## Results for point defects in crystals that contain tantalum: defect formation energy, outward shift of the neighbours and density of states near the Fermi level

We calculated defect formation energy, outward shift of the neighbours and density of states near the Fermi level for 9 point defects in crystals that contain tantalum with PBE+D3(BJ) in GPAW 26.7.0, and the results are collected in the table below.

```
crystal     crystal structure                                              defect  defect formation energy (eV)  mean outward shift of neighbours (Å)  DOS within 0.4 eV of the Fermi level (states/eV per atom)
TaMoSe2S2                P3m1                  S-on-Ta antisite, cell of 24 atoms                          4.27                                  0.10                                                      0.155
Ta2ReWS8                 Pmm2  S vacancy (next to 2 Ta and 1 W), cell of 23 atoms                          3.29                                 −0.08                                                      0.188
TaMoS4                  P-6m2          S vacancy (next to 3 Ta), cell of 23 atoms                          3.15                                  0.14                                                      0.250
TaMo3Se8                P-6m2   Se-on-Mo antisite (site 2 of 2), cell of 36 atoms                          4.63                                  0.15                                                      0.310
TaSnSe4                  P2/m                        Ta vacancy, cell of 23 atoms                          3.73                                  0.16                                                      0.375
TaWS4                   P-6m2           S vacancy (next to 3 W), cell of 23 atoms                          3.83                                 −0.04                                                      0.388
TaNbW2Se8               P-6m2                         W vacancy, cell of 35 atoms                          4.93                                  0.01                                                      0.612
TaWMo2Se8                Pmm2          Mo vacancy (site 2 of 2), cell of 23 atoms                          5.29                                 −0.04                                                      0.614
Ta2Mo2Se7S               P3m1          Mo vacancy (site 1 of 2), cell of 35 atoms                          5.48                                  0.01                                                      0.631
```

In most cases a higher defect formation energy goes along with a higher density of states near the Fermi level. The trend breaks for the S-on-Ta antisite in TaMoSe2S2 and the S vacancy in TaMoS4. With 4.27 eV against 3.15 eV, the defect formation energy of the S-on-Ta antisite in TaMoSe2S2 is higher, while its density of states near the Fermi level of 0.155 states/eV per atom is lower than the 0.250 states/eV per atom of the S vacancy in TaMoS4. All defects here are neutral. Energies refer to atoms exchanged with the pure elements.